How crystals of three elements differ in band gap, formation energy and volume per atom

The table below lists the band gap, formation energy and volume per atom of 9 crystals of three elements, all calculated with r2SCAN+D3(BJ) in VASP.

```
crystal    structure  band gap (eV)  formation energy (eV/atom)  volume per atom (Å³)
GeTeSe          P3m1           0.00                       -0.01                 25.50
Ga4In2Se9       C2/m           0.00                       -0.56                 23.39
NbWSe4            Cm           0.00                       -0.79                 21.09
VMo3Te8           Pm           0.00                       -0.31                 24.90
WTeS          P6_3mc           0.73                       -0.47                 21.22
NbI2O             C2           1.08                       -1.65                 27.19
Sn3Se4S2         P-1           1.12                       -0.48                 25.25
BaPbO2        Pmc2_1           1.96                       -2.12                 19.66
Ba3PbO4         Amm2           2.21                       -2.51                 20.33
```

GeTeSe tops the list for formation energy with -0.01 eV/atom, while Ba3PbO4 comes last with -2.51 eV/atom. As a rule, the band gap falls as the formation energy rises in this table. WTeS and NbWSe4 go against this tendency. WTeS has the higher formation energy (-0.47 eV/atom against -0.79 eV/atom), yet its band gap is larger than that of NbWSe4: 0.73 eV compared with 0.00 eV.